What follows is a table of density of states near the Fermi level, formation energy and density for 11 crystals that contain copper, computed with PBE in SIESTA. The column for mean atomic mass doesn't depend on the calculations at all, only on the formula.

| crystal | structure | DOS within 0.2 eV of the Fermi level (states/eV per atom) | mean atomic mass (u) | formation energy (eV/atom) | density (g/cm³) |
|---|---|---|---|---|---|
| Al4NiCu2Ag | Pmmm | 0.24 | 50 | -0.23 | 6.00 |
| Al4Ni3Cu2Ru | P3m1 | 0.51 | 51 | -0.28 | 6.06 |
| Al3Cu3Ru2 | P-6m2 | 0.46 | 59 | -0.11 | 6.68 |
| Ba2CuO3 | Immm | 0.13 | 64 | -2.07 | 6.06 |
| SrCu2Ge2 | I4/mmm | 0.32 | 72 | -0.38 | 6.28 |
| NbCu2 | cubic Laves | 1.59 | 73 | 0.11 | 8.80 |
| Cu3IrN | Pm-3m | 0.80 | 79 | 0.47 | 11.28 |
| In2CuSn | P-3m1 | 0.42 | 103 | 0.16 | 7.17 |
| LaCuAg | P-6m2 | 0.69 | 103 | -0.19 | 7.44 |
| In4CuPd | I422 | 0.42 | 105 | -0.19 | 8.33 |
| CuAu2 | P-3m1 | 0.28 | 152 | 0.01 | 15.40 |

- For Al4NiCu2Ag the density is 6.00 g/cm³, the lowest in the set, whereas CuAu2 reaches 15.40 g/cm³, the highest.
- Mostly, the crystals with a higher density also show a higher mean atomic mass.
- NbCu2 goes against this: its density is higher than that of In2CuSn (8.80 g/cm³ against 7.17 g/cm³), yet its mean atomic mass is lower, 73 u against 103 u.
- The reason In2CuSn is less dense than NbCu2 despite its heavier atoms is the volume per atom, 23.85 Å³ for In2CuSn against 13.84 Å³ for NbCu2. Since density is mass divided by that volume, the larger volume wins.